**Calculated density of states near the Fermi level and Fermi velocity of crystals of two elements**

Using HSE06 as implemented in the unnamed plane-wave code, we computed the density of states near the Fermi level and Fermi velocity of 16 crystals of two elements. The table below summarizes these values. The calculations start from structures that had already been relaxed with r2SCAN. Unlike the other columns, the mean atomic mass comes from the formula rather than from the calculations.

| crystal | mean atomic mass (u) | DOS within 0.2 eV of the Fermi level (states/eV per atom) | mean Fermi velocity (×10⁵ m/s) |
|---|---|---|---|
| CoSi2 (fluorite) | 38.4 | 0.3 | 9.80 |
| Cu3Pd (Cu3Au type) | 74.3 | 0.3 | 9.59 |
| Pd2Mo (I4/mmm) | 102.9 | 0.5 | 3.00 |
| CrAl (P4/nmm) | 39.5 | 0.3 | 5.06 |
| BaSi2 (P6/mmm) | 64.5 | 0.5 | 6.45 |
| TaRh3 (Cu3Au type) | 122.4 | 0.3 | 7.02 |
| CuPt3 (I4/mmm) | 162.2 | 0.9 | 3.22 |
| RhRu (WC type) | 102.0 | 0.8 | 6.17 |
| AgAu3 (I4/mmm) | 174.7 | 0.2 | 14.66 |
| InAu3 (Pmm2) | 176.4 | 0.2 | 13.49 |
| AlCu3 (P4/mmm) | 54.4 | 0.2 | 12.92 |
| YAu2 (I4/mmm) | 160.9 | 0.3 | 7.41 |
| Rh2Ru (Immm) | 102.3 | 0.7 | 6.42 |
| Al2Pt (antifluorite) | 83.0 | 0.3 | 11.65 |
| HgSe (rock salt) | 139.8 | 0.4 | 6.15 |
| CoS (NiAs type) | 45.5 | 0.3 | 5.77 |

There is a broad tendency for the Fermi velocity to be lower in crystals whose density of states near the Fermi level is higher. An exception is BaSi2: its density of states near the Fermi level is higher than that of CrAl (0.5 states/eV per atom against 0.3 states/eV per atom), yet its Fermi velocity is higher (6.45 ×10⁵ m/s against 5.06 ×10⁵ m/s). The same kind of exception also appears for Rh2Ru and CoS, where the higher density of states near the Fermi level belongs to Rh2Ru (0.7 states/eV per atom against 0.3 states/eV per atom) and yet the Fermi velocity of Rh2Ru is higher, at 6.42 ×10⁵ m/s compared with 5.77 ×10⁵ m/s for CoS. Among these crystals, AgAu3 has the highest Fermi velocity at 14.66 ×10⁵ m/s, while Pd2Mo has the lowest at 3.00 ×10⁵ m/s. For the 3 crystals that contain gold, the mean Fermi velocity comes to 11.85 ×10⁵ m/s, against 7.17 ×10⁵ m/s for all others.